The values of maximum shift of a host atom and outward shift of the neighbours in this table are calculated, not measured. They come from PBE runs in VASP 6.6.1 for 12 tantalum vacancies.

```
crystal     crystal structure                                                                 defect  max. shift of a host atom (Å)  mean outward shift of neighbours (Å)
TiTaSiC3                 Imm2                                           Ta vacancy, cell of 29 atoms                          0.175                                 0.152
TaSiSnC                  Pmm2                                           Ta vacancy, cell of 31 atoms                          0.448                                 0.136
ZrTaC2                   R-3m                                           Ta vacancy, cell of 27 atoms                          0.119                                 0.111
Hf2Ta3C5                 C2/m                             Ta vacancy (site 2 of 2), cell of 29 atoms                          0.117                                 0.090
TaNb2N3                 P-6m2                                           Ta vacancy, cell of 23 atoms                          0.113                                 0.084
HfTa4C5                  Immm                             Ta vacancy (site 2 of 2), cell of 29 atoms                          0.091                                 0.073
HfTa3C4                 Pm-3m                                           Ta vacancy, cell of 31 atoms                          0.082                                 0.061
TaNbN                    P31m                                           Ta vacancy, cell of 26 atoms                          0.145                                 0.038
TaC                    I4/mmm  Ta vacancy, −1.6% biaxial strain in the (001) plane, cell of 31 atoms                          0.067                                 0.005
Ta5Si3                 I4/mcm                            Ta vacancy (11-fold site), cell of 31 atoms                          0.234                                -0.041
Ta3Si5Ge                   C2                            Ta vacancy (10-fold site), cell of 26 atoms                          0.148                                -0.069
Ti2TaNbSi4               Pmmm                                           Ta vacancy, cell of 31 atoms                          0.280                                -0.119
```

The largest maximum shift of a host atom here is 0.448 Å, for the Ta vacancy in TaSiSnC. The smallest is 0.067 Å, for the Ta vacancy in TaC. These data show no clear trend of maximum shift of a host atom with outward shift of the neighbours. Averaged over the 5 crystals that contain silicon, the maximum shift of a host atom is 0.257 Å. Averaged over all others, it is 0.105 Å.